Ionisation energy, electron affinity and minimum direct gap of sheets that contain selenium

With HSE06@PBE in GPAW 26.7.0, the ionisation energy, electron affinity and minimum direct gap were calculated for 12 sheets that contain selenium. The table collects the results. The geometries come from an earlier relaxation with rev-vdW-DF2.

```
crystal,form,ionisation energy (eV),electron affinity (eV),minimum direct gap (eV)
Ge4TeSe3,2 layers,4.446,3.48,1.0
PbSe,2 layers,4.783,3.22,1.6
WSe2,"turned 180°, Se over a hollow",5.257,3.29,2.3
MoSe2,"parallel, Se over Se",5.440,3.53,2.1
SnAsSe3,single layer,5.546,4.55,1.2
PtSnP2Se6,2 layers,5.782,4.44,1.4
PtSnSe2S2,single layer,5.958,4.51,1.8
ZrSe2,single layer,6.007,4.70,2.2
PtSnSe4,single layer,6.021,4.22,1.8
PtSn3Se8,2 layers,6.158,4.86,1.3
PdSeO3,2 layers,6.298,3.77,2.8
ZrSeS,2 layers,6.303,4.77,2.3
```

Crystals with a higher ionisation energy mostly have a larger electron affinity as well, though the rule does not hold for every pair. Against this tendency, PdSeO3 has a higher ionisation energy than SnAsSe3 (6.298 eV against 5.546 eV) but a smaller electron affinity (3.77 eV against 4.55 eV).